### Table of lattice parameter b, density of states near the Fermi level and lattice parameter c for crystals of space group Cmmm that contain carbon

For 10 crystals of space group Cmmm that contain carbon, the table gives lattice parameter b, density of states near the Fermi level and lattice parameter c as calculated with PBEsol in GPAW.

| crystal | b (Å) | DOS within 0.2 eV of the Fermi level (states/eV per atom) | c (Å) |
|---|---|---|---|
| Zr3NbC4 | 9.202 | 0.244 | 3.2544 |
| Zr4CN3 | 9.148 | 0.270 | 3.2340 |
| Hf3TiC4 | 9.089 | 0.144 | 3.2197 |
| Zr3VC4 | 9.051 | 0.354 | 3.2182 |
| Hf4CN3 | 9.067 | 0.252 | 3.2095 |
| Ta3NbC4 | 8.876 | 0.324 | 3.1457 |
| Ti4C3 | 8.552 | 0.429 | 3.0399 |
| Mo4C3 | 8.475 | 0.429 | 3.0066 |
| V4C3 | 8.222 | 0.593 | 2.9032 |
| Cr4CN3 | 8.101 | 0.744 | 2.8663 |

In most cases, the crystals with the higher density of states near the Fermi level have the smaller lattice parameter b. Zr3NbC4 and Hf3TiC4 run against this: Zr3NbC4 has the higher density of states near the Fermi level (0.244 states/eV per atom against 0.144 states/eV per atom), yet its lattice parameter b is larger (9.202 Å against 9.089 Å). The density of states near the Fermi level ranges from 0.144 states/eV per atom for Hf3TiC4 to 0.744 states/eV per atom for Cr4CN3.